For 8 point defects in crystals that contain arsenic, the maximum shift of a host atom and outward shift of the neighbours were calculated with VASP 6.6.1 at the r2SCAN level and are given in the table.

\begin{tabular}{lrrrr}
\hline
crystal & crystal structure & defect & max. shift of a host atom (Å) & mean outward shift of neighbours (Å) \\
\hline
GaIn4Sb3As2 & Cm & Ga-on-Sb antisite (site 3 of 3), cell of 30 atoms & 0.19 & -0.17 \\
Al2In3As3P2 & R3m & Al vacancy (site 2 of 2), cell of 29 atoms & 0.29 & -0.06 \\
Al3In2As4P & Imm2 & As vacancy (site 1 of 4), cell of 29 atoms & 0.79 & -0.14 \\
AlIn2As3 & I-4m2 & As-on-Al antisite, cell of 30 atoms & 0.14 & 0.14 \\
Si3As4 & P-43m & As-on-Si antisite, cell of 28 atoms & 0.15 & 0.14 \\
Nb2AsC & P6\_3/mmc & As vacancy, cell of 31 atoms & 0.04 & 0.03 \\
Al2Ga4As3P3 & P3m1 & P-on-Al antisite (next to 4 P), cell of 36 atoms & 0.09 & 0.03 \\
In5As2P3 & Cm & P vacancy (site 2 of 3), cell of 29 atoms & 0.32 & -0.24 \\
\hline
\end{tabular}

Crystals with a larger maximum shift of a host atom mostly have a smaller outward shift of the neighbours. The As-on-Al antisite in AlIn2As3 has a larger maximum shift of a host atom than the As vacancy in Nb2AsC (0.14 Å against 0.04 Å), but its outward shift of the neighbours is larger (0.14 Å against 0.03 Å). The 5 crystals that contain indium have a mean outward shift of the neighbours of -0.09 Å. For the others, the mean is 0.07 Å.